### Calculated band gap and lattice parameter a of crystals of space group Cmm2 that contain lead

For this exercise, 7 crystals of space group Cmm2 that contain lead were calculated with PBEsol in VASP, and the table gives their band gap and lattice parameter a.

| crystal | band gap (eV) | a (Å) |
|---|---|---|
| Si5Sn2Pb | 0.000 | 8.2139 |
| Zr2SnPbO8 | 1.393 | 6.8722 |
| WGe2PbO8 | 0.000 | 6.4379 |
| HfTi2Pb3O9 | 2.060 | 5.5855 |
| ZrTi2Pb3O9 | 2.042 | 5.5830 |
| Ti2SnPb3O9 | 2.183 | 5.5773 |
| Ba2Ti3PbO9 | 1.831 | 5.5772 |

The largest lattice parameter a in the table is that of Si5Sn2Pb, at 8.2139 Å. At the other end stands Ba2Ti3PbO9, with 5.5772 Å. Here the lattice parameter a and the band gap tend to move in opposite directions.

Check HfTi2Pb3O9 and Ba2Ti3PbO9 for yourself. HfTi2Pb3O9 has the larger lattice parameter a (5.5855 Å, against 5.5772 Å for Ba2Ti3PbO9), yet its band gap (2.060 eV) is larger than that of Ba2Ti3PbO9 (1.831 eV). A mean lattice parameter a of 5.5808 Å is found for the 4 crystals that contain titanium, and one of 7.1747 Å for the rest.